Calculated band gap, mean nearest-neighbour distance and formation energy of crystals that contain sulfur

The table lists the band gap, mean nearest-neighbour distance and formation energy of 13 crystals that contain sulfur, calculated with LDA in GPAW 26.7.0. Mean atomic masses follow from the composition and are not outputs of the calculations.

| crystal | structure | band gap (eV) | mean nearest-neighbour distance (Å) | formation energy (eV/atom) | mean atomic mass (u) |
|---|---|---|---|---|---|
| CuS2 | Pa-3 | 0.0 | 2.149 | −0.30 | 43 |
| Al3CuAs2S2 | P-4m2 | 1.2 | 2.332 | −0.67 | 45 |
| Ti3Cr3S | Cm | 0.0 | 2.275 | −0.21 | 47 |
| CuS | wurtzite | 0.0 | 2.194 | −0.29 | 48 |
| Cu3AsS4 | Pmn2_1 | 0.0 | 2.227 | −0.32 | 49 |
| MgCdS2 | I-42d | 2.1 | 2.437 | −1.10 | 50 |
| LiIn2AgS4 | I-4 | 1.2 | 2.411 | −0.77 | 59 |
| SrS | rock salt | 2.2 | 2.957 | −2.32 | 60 |
| K2PtSeS | Pmmm | 0.9 | 2.711 | −1.00 | 77 |
| Cd4TeSeS2 | P3m1 | 0.0 | 2.550 | −0.54 | 90 |
| TaWSe2S2 | P-6m2 | 0.0 | 2.476 | −0.89 | 98 |
| Pt2TeSeS2 | Cm | 0.0 | 2.447 | −0.46 | 110 |
| PtTeS | P-6m2 | 0.0 | 2.564 | −0.06 | 118 |

The formation energy spans from −2.32 eV/atom for SrS to −0.06 eV/atom for PtTeS. Crystals with a larger band gap tend to have a lower formation energy. The trend does not hold for Al3CuAs2S2 and TaWSe2S2. Although the band gap of Al3CuAs2S2 is larger (1.2 eV versus 0.0 eV), its formation energy, −0.67 eV/atom, is higher than that of TaWSe2S2, −0.89 eV/atom. Not all of these crystals are known to be synthesisable, and calculations alone cannot settle the question. Some exist only on paper.